# Calculated minimum direct gap and ionisation energy of films that contain antimony

For 9 films that contain antimony, the table gives minimum direct gap and ionisation energy. The values come from HSE06 calculations run in VASP. Before these calculations, all structures had been relaxed with LDA.

| crystal | crystal structure | film | minimum direct gap (eV) | ionisation energy (eV) |
|---|---|---|---|---|
| GaSb(110) | zinc blende | 12.8 Å | 1.538 | 4.8 |
| InSb(110) | zinc blende | 6.8 Å | 1.388 | 4.9 |
| In3SbAsP(100) | Imm2 | 4.3 Å | 1.767 | 5.1 |
| GaInSb2(100) | Pmn2_1 | 8.8 Å | 1.905 | 5.1 |
| AlSb(110) | zinc blende | 19.5 Å | 1.883 | 5.3 |
| AlGaSbAs(11-20) | P3m1 | 8.3 Å | 1.982 | 5.4 |
| Al2SbAs(11-20) | R3m | 10.4 Å | 1.612 | 5.4 |
| B2SbAs(11-20) | R3m | 7.0 Å | 1.530 | 5.4 |
| Ga3SbP2(11-20) | P3m1 | 6.0 Å | 0.841 | 5.5 |

Ionisation energy does not follow minimum direct gap in any clear way here. The mean minimum direct gap is 1.826 eV among the 3 crystals that contain aluminium and 1.495 eV among the others. At the top of the range in minimum direct gap stands AlGaSbAs(11-20) with 1.982 eV. At the bottom stands Ga3SbP2(11-20) with 0.841 eV.